# Calculated minimum direct gap, ionisation energy, surface energy and electron affinity of films that contain mercury

The minimum direct gap, ionisation energy, surface energy and electron affinity below were calculated for 9 films that contain mercury with PBE, using GPAW.

| crystal | crystal structure | film | minimum direct gap (eV) | ionisation energy (eV) | surface energy (J/m²) | electron affinity (eV) |
|---|---|---|---|---|---|---|
| Na2HgO2(110) | I4/mmm | 7.4 Å | 1.93 | 4.81 | 0.21 | 2.904 |
| Cd2HgTe3(100) | I-4m2 | 4.7 Å | 1.54 | 5.31 | 0.14 | 3.768 |
| BeCdHgTe3(11-20) | P3m1 | 8.9 Å | 1.28 | 5.23 | 0.09 | 3.956 |
| Zn2CdHgS4(11-20) | P3m1 | 6.0 Å | 1.94 | 6.09 | 0.29 | 4.154 |
| HgTe(10-10) | P3_221 | 10.9 Å | 0.90 | 5.12 | 0.13 | 4.213 |
| Zn2Hg2SeS3(11-20) | P3m1 | 6.1 Å | 1.65 | 5.94 | 0.29 | 4.296 |
| ZnHgTeS(11-20) | R3m | 6.5 Å | 1.10 | 5.48 | 0.22 | 4.378 |
| MgHg2SeS2(11-20) | P3m1 | 8.5 Å | 1.27 | 5.87 | 0.25 | 4.592 |
| ZnHgSe2(10-10) | P6_3mc | 7.3 Å | 0.74 | 5.43 | 0.21 | 4.689 |

The highest ionisation energy belongs to Zn2CdHgS4(11-20) (6.09 eV), the lowest to Na2HgO2(110) (4.81 eV). By and large, the crystals with the higher surface energy are also those with the higher ionisation energy.

Na2HgO2(110) and BeCdHgTe3(11-20) break the pattern. The surface energy of Na2HgO2(110) is higher (0.21 J/m² against 0.09 J/m²), but its ionisation energy is lower (4.81 eV against 5.23 eV). For the 4 crystals that contain sulfur, the mean ionisation energy comes to 5.85 eV. The remaining crystals give 5.18 eV.